**Calculated formation energy, mean nearest-neighbour distance and density of crystals that contain aluminium**

The table lists the formation energy, mean nearest-neighbour distance and density of 7 crystals that contain aluminium. All values were calculated with PET-OMat-S in UPET 0.3.1.

\begin{tabular}{lrrr}
\hline
crystal & formation energy (eV/atom) & mean nearest-neighbour distance (Å) & density (g/cm³) \\
\hline
Al5GaN6 (R3) & -1.3067 & 1.906 & 3.7 \\
Ti3AlC (Pm-3m) & -0.6235 & 2.263 & 4.2 \\
Al3In3As5P (P3m1) & -0.3391 & 2.507 & 4.4 \\
YScAl2N4 (P4mm) & -1.3675 & 1.998 & 4.5 \\
Mn2ZnAl4Ni (Pmmm) & -0.2951 & 2.590 & 5.3 \\
AlCu3 (Pmmn) & -0.1963 & 2.577 & 7.3 \\
TiAlW4 (Cmmm) & -0.0174 & 2.720 & 14.0 \\
\hline
\end{tabular}

Crystals with a larger mean nearest-neighbour distance mostly have a higher formation energy as well. This is a tendency, not a strict rule. Compare YScAl2N4 with Al5GaN6. The mean nearest-neighbour distance of YScAl2N4 is larger, 1.998 Å against 1.906 Å. But the formation energy of YScAl2N4 is lower, -1.3675 eV/atom against -1.3067 eV/atom. TiAlW4 has the highest formation energy here, -0.0174 eV/atom. YScAl2N4 has the lowest, -1.3675 eV/atom.